This section reports calculated minimum direct gap, ionisation energy and electron affinity for 8 films with (010) faces. All values were obtained with PBEsol as implemented in GPAW.

| crystal | crystal structure | film | minimum direct gap (eV) | ionisation energy (eV) | electron affinity (eV) |
|---|---|---|---|---|---|
| AuBiO3(010) | Ama2 | 19.8 Å | 0.860 | 5.4 | 4.77 |
| AlGaS3(010) | Cm | 5.4 Å | 1.716 | 5.9 | 4.22 |
| In6Sb2AsP3(010) | Cm | 13.0 Å | 0.650 | 4.8 | 4.17 |
| MgCd2Te3(010) | Imm2 | 13.7 Å | 1.586 | 5.5 | 3.96 |
| Zn2NCl(010) | Pna2_1 | 3.6 Å | 2.146 | 5.8 | 3.81 |
| SiGe4Sn(010) | Imm2 | 4.1 Å, H-capped | 1.341 | 4.7 | 3.37 |
| InI(010) | Cmcm | 12.5 Å | 1.424 | 4.5 | 3.28 |
| SrF2(010) | Pnma | 7.5 Å | 6.179 | 7.3 | 1.11 |

No crystal in the table exceeds the minimum direct gap of SrF2(010), which is 6.179 eV, and none falls below that of In6Sb2AsP3(010), which is 0.650 eV. In general, the ionisation energy is higher where the minimum direct gap is larger, with some exceptions. The tendency does not hold for InI(010) and AuBiO3(010): with 1.424 eV the minimum direct gap of InI(010) is larger than the 0.860 eV of AuBiO3(010), while the ionisation energy of InI(010), 4.5 eV, is lower than that of AuBiO3(010), 5.4 eV.